Crystals of space group Imm2: effective electron mass, band gap and volume per atom

Calculations with PBE in CP2K give the effective electron mass, band gap and volume per atom of the 9 crystals of space group Imm2 shown in the table. Unlike the other quantities, the mean atomic mass is taken from the formula rather than calculated.

```
crystal    electron mass (mₑ)  band gap (eV)  mean atomic mass (u)  volume per atom (Å³)
HfSi2GeO8                 0.4            2.3                 36.27                 9.705
HfSi2SnO8                 0.3            2.5                 40.11                10.401
TiAl2PbO6                 2.4            1.3                 40.50                10.706
CaTi2PbO6                 1.1            2.0                 43.90                12.241
Ge3Sn3N8                  0.1            0.3                 49.01                12.269
Si3Ge7                    0.1            0.3                 59.27                22.800
Si3Sn2O10                 0.8            3.0                 32.11                26.511
Zn3Cd4Se7                 0.1            0.6                 85.61                27.092
ScAlInAs3                 0.1            0.8                 68.59                27.369
```

Mean atomic mass and band gap tend to move in opposite directions, a higher mean atomic mass mostly going with a smaller band gap. The tendency does not hold for ScAlInAs3 and Ge3Sn3N8: the mean atomic mass of ScAlInAs3 is higher (68.59 u against 49.01 u), while its band gap is larger (0.8 eV against 0.3 eV). Averaged over the 5 crystals that contain oxygen, the band gap is 2.2 eV, compared with 0.5 eV for the rest.

Calculations of this kind do not show whether all of these crystals can be made, and some exist only on paper.